The table lists formation energy, c-axis lattice thermal conductivity at 300 K and minimum direct gap for 7 crystals that contain vanadium, all computed with PBEsol in the unnamed code.

```
crystal,formation energy (eV/atom),c-axis lattice thermal conductivity at 300 K (W/(m K)),minimum direct gap (eV)
YVO4 (I4_1/amd),-3.10,10.66,2.93
LaVO4 (I4_1/amd),-3.09,9.48,3.08
YVO4 (I4_1/a),-3.07,5.67,2.77
LuVO4 (I4_1/a),-3.02,4.86,2.55
ScVO4 (I4_1/a),-2.93,3.70,2.40
ScVO4 (I4_1/amd),-2.95,3.53,2.61
BiVO4 (I4_1/amd),-2.02,3.06,2.54
```

Where the c-axis lattice thermal conductivity at 300 K is higher, the formation energy is mostly lower. One exception is ScVO4 (I4_1/a). Its c-axis lattice thermal conductivity at 300 K is higher than that of ScVO4 (I4_1/amd) (3.70 W/(m K) vs 3.53 W/(m K)), but its formation energy is higher (-2.93 eV/atom vs -2.95 eV/atom).

At 10.66 W/(m K), the c-axis lattice thermal conductivity at 300 K of YVO4 (I4_1/amd) is the highest here. The c-axis lattice thermal conductivity at 300 K of BiVO4, 3.06 W/(m K), is the lowest. In the series ScVO4 (I4_1/amd) 3.53 W/(m K), YVO4 (I4_1/amd) 10.66 W/(m K), LaVO4 9.48 W/(m K), the c-axis lattice thermal conductivity at 300 K neither rises nor falls all the way.